# Minimum direct gaps for crystals that contain oxygen

We calculated the minimum direct gaps of 10 crystals that contain oxygen with PBE+U, using Quantum ESPRESSO. The values are collected below. Before these calculations, all structures had been relaxed with PBEsol. The column for mean atomic mass is taken from the formula of each crystal rather than calculated.

```
crystal             minimum direct gap (eV)  mean atomic mass (u)
Ti2GeO6 (C2)                            4.1                  29.4
YCuO2 (R-3m)                            3.2                  46.1
AlGaCu2O4 (P-3m1)                       3.0                  36.0
TiO2 (I4_1/amd)                         3.0                  26.6
HfTiO4 (P-4m2)                          2.9                  48.4
Si2GeSnO8 (Immm)                        2.5                  31.3
TiO2 (P4_2/mnm)                         2.3                  26.6
MgTi2GeO6 (R3)                          2.2                  28.9
BaTi2SnO6 (P4/mmm)                      1.9                  44.8
CuAgO (Cmme)                            0.4                  62.5
```

In this set, the minimum direct gap does not follow the mean atomic mass in any clear way. With a mean atomic mass of 29.4 u for Ti2GeO6 and 28.9 u for MgTi2GeO6, the two are close in mean atomic mass, yet their minimum direct gaps differ clearly: 4.1 eV against 2.2 eV. Across the table the minimum direct gap ranges from 0.4 eV for CuAgO to 4.1 eV for Ti2GeO6.